**Calculated volume per atom and density for crystals of space group I4/mmm that contain oxygen**

We calculate the volume per atom and density of 14 crystals of space group I4/mmm that contain oxygen with PET-OMat-S, running UPET, and collect the results in this table. The mean atomic mass column needs only the formula of each crystal, not a calculation.

```
crystal,volume per atom (Å³),density (g/cm³),mean atomic mass (u)
Zr2HfO6,11.1,7.6,50.77
Y2CuO4,12.6,5.8,43.62
Na2La2Ti3O10,12.7,4.8,36.91
Sr2CrO4,13.4,5.1,41.60
Sr2MoO4,14.9,5.3,47.88
PbSb2As2O9,15.5,5.7,53.18
Ba2TiO4,15.8,5.8,55.22
Ba2HfO4,17.1,7.2,73.88
YBiSbBrO4,17.3,6.8,70.44
BaO2,17.3,5.4,56.44
Ba2ZrO4,17.4,5.9,61.41
NaAgO,17.8,4.6,48.95
Mn2Bi2Se2O3,17.9,7.5,81.53
Sm2TeO2,20.6,7.4,92.06
```

The mean atomic mass and the density tend to rise together: a higher mean atomic mass usually comes with a higher density. YBiSbBrO4 and Zr2HfO6 run against this tendency: YBiSbBrO4 has the higher mean atomic mass (70.44 u against 50.77 u), yet its density is lower (6.8 g/cm³ against 7.6 g/cm³). YBiSbBrO4 is less dense than Zr2HfO6 despite its heavier atoms. The reason is the volume per atom, 17.3 Å³ for YBiSbBrO4 against 11.1 Å³ for Zr2HfO6. The table's highest density belongs to Zr2HfO6 (7.6 g/cm³), its lowest to NaAgO (4.6 g/cm³).